This exercise uses 12 sheets that contain tungsten. Their mean nearest-neighbour distance, minimum direct gap and electron affinity come from calculations with PBE+D3(BJ) in GPAW 26.7.0.

```
crystal	form	mean nearest-neighbour distance (Å)	minimum direct gap (eV)	electron affinity (eV)
WS3	2 layers	2.2065	1.068	4.77
WMoTe4	single layer	2.7347	1.157	3.60
WTeSe	4 layers	2.6025	1.397	3.45
WMoO4	3 layers	2.0300	1.464	5.39
WSe2	5 layers	2.5346	1.597	3.83
W2Se3S	single layer	2.4726	1.665	3.52
WO2	2 layers	2.0464	1.709	4.94
W2MoSe2S4	single layer	2.4319	1.734	3.78
W2MoS6	single layer	2.4062	1.818	3.96
W2SeS3	single layer	2.4292	1.821	3.67
WS2	parallel, S over S	2.4096	1.913	3.86
ZnWO4	2 layers	1.8550	3.624	4.20
```

The electron affinity ranges from 3.45 eV for WTeSe to 5.39 eV for WMoO4. Sort the crystals by electron affinity. The mean nearest-neighbour distance then mostly falls. So a larger electron affinity tends to mean a smaller mean nearest-neighbour distance. The trend fails for WSe2 and W2SeS3. Their electron affinity values are 3.83 eV and 3.67 eV. Their mean nearest-neighbour distance values are 2.5346 Å and 2.4292 Å. The mean nearest-neighbour distance of WSe2 is larger, although its electron affinity is larger. Split the table in two. The 3 crystals that contain oxygen have a mean electron affinity of 4.84 eV. The rest have 3.83 eV.